Listed here are the mean nearest-neighbour distance, work function and net spin moment per atom of 11 films with (001) faces. Each value was computed with PBEsol in Quantum ESPRESSO.

```
crystal,crystal structure,film,mean nearest-neighbour distance (Å),work function (eV),net moment per atom (μB)
BaSrCuO3(001),–,"13 Å, Sr at the surface",2.154,2.330,0.018
Fe2MoB4(001),Immm,18.8 Å,1.932,4.705,0.280
Ni2Pt(001),–,"10 Å, Pt at the surface",2.447,5.635,0.509
CoCu2(001),I4/mmm,11.0 Å,2.449,4.748,0.554
CoCuAg(001),–,"11 Å, Ag at the surface",2.449,4.886,0.555
MnS2(001),Fd-3m,4.7 Å,2.151,5.463,0.570
Ni(001),fcc,8.7 Å,2.414,5.046,0.696
MnGe(001),P2_13,4.7 Å,2.377,4.436,1.248
CrF2(001),P2_1/c,9.4 Å,1.962,4.437,1.333
Co2Rh(001),Immm,11.5 Å,2.469,4.497,1.423
FeNi(001),–,"9 Å, Fe at the surface",2.427,4.642,1.688
```

Of these crystals, FeNi(001) has the largest net spin moment per atom, at 1.688 μB. BaSrCuO3(001) has the smallest net spin moment per atom, at 0.018 μB. No clear link between net spin moment per atom and mean nearest-neighbour distance appears in these data. Of these crystals, 3 contain copper. Their mean net spin moment per atom is 0.376 μB, against 0.968 μB for the others.